Calculated distance to the site's neighbours, maximum atomic spin moment and change in volume per atom for point defects in crystals that contain cadmium

I calculated the distance to the site's neighbours, maximum atomic spin moment and change in volume per atom of 10 point defects in crystals that contain cadmium with PBE in GPAW, and the table below lists the results.

```json
[
  {"crystal": "Li2CdSnS4", "crystal structure": "Pmn2_1", "defect": "Cl-doped, cell of 32 atoms", "mean distance to neighbours (Å)": 2.62, "max. spin moment of an atom (μB)": 0.2, "change in volume (%)": 1.446},
  {"crystal": "CsCdF3", "crystal structure": "cubic perovskite", "defect": "16.7% O", "mean distance to neighbours (Å)": 2.24, "max. spin moment of an atom (μB)": 0.5, "change in volume (%)": 0.591},
  {"crystal": "CdSe", "crystal structure": "zinc blende", "defect": "25% Mn", "mean distance to neighbours (Å)": 2.55, "max. spin moment of an atom (μB)": 4.2, "change in volume (%)": -3.873},
  {"crystal": "CdSnO3", "crystal structure": "R32", "defect": "Al-doped, cell of 30 atoms", "mean distance to neighbours (Å)": 1.98, "max. spin moment of an atom (μB)": 0.1, "change in volume (%)": -2.693},
  {"crystal": "ZnCd2S3", "crystal structure": "P3m1", "defect": "Mn-doped, cell of 24 atoms", "mean distance to neighbours (Å)": 2.45, "max. spin moment of an atom (μB)": 4.2, "change in volume (%)": 0.504},
  {"crystal": "CdPtF6", "crystal structure": "R-3", "defect": "In-doped, cell of 32 atoms", "mean distance to neighbours (Å)": 2.10, "max. spin moment of an atom (μB)": 0.2, "change in volume (%)": 4.416},
  {"crystal": "ZnCdTe2", "crystal structure": "P3m1", "defect": "11.1% Mn, +2% biaxial strain in the (0001) plane", "mean distance to neighbours (Å)": 2.78, "max. spin moment of an atom (μB)": 4.1, "change in volume (%)": 0.001},
  {"crystal": "MgZn2CdO4", "crystal structure": "Amm2", "defect": "25% Ag", "mean distance to neighbours (Å)": 2.23, "max. spin moment of an atom (μB)": 0.3, "change in volume (%)": -0.311},
  {"crystal": "Cd3SeS2", "crystal structure": "P3m1", "defect": "Mn-doped, cell of 36 atoms", "mean distance to neighbours (Å)": 2.52, "max. spin moment of an atom (μB)": 4.1, "change in volume (%)": -0.926},
  {"crystal": "CdSnF6", "crystal structure": "R-3", "defect": "Al-doped, cell of 32 atoms", "mean distance to neighbours (Å)": 1.84, "max. spin moment of an atom (μB)": 0.1, "change in volume (%)": -3.153}
]
```

- For the 3 entries that contain tin, the mean maximum atomic spin moment comes to 0.1 μB, compared with 2.5 μB for all others.
- On the whole, the distance to the site's neighbours is larger where the maximum atomic spin moment is larger.
- An exception I find is Mn-doped ZnCd2S3, whose maximum atomic spin moment (4.2 μB) is larger than that of Cl-doped Li2CdSnS4 (0.2 μB) while its distance to the site's neighbours (2.45 Å) is smaller than that of Cl-doped Li2CdSnS4 (2.62 Å).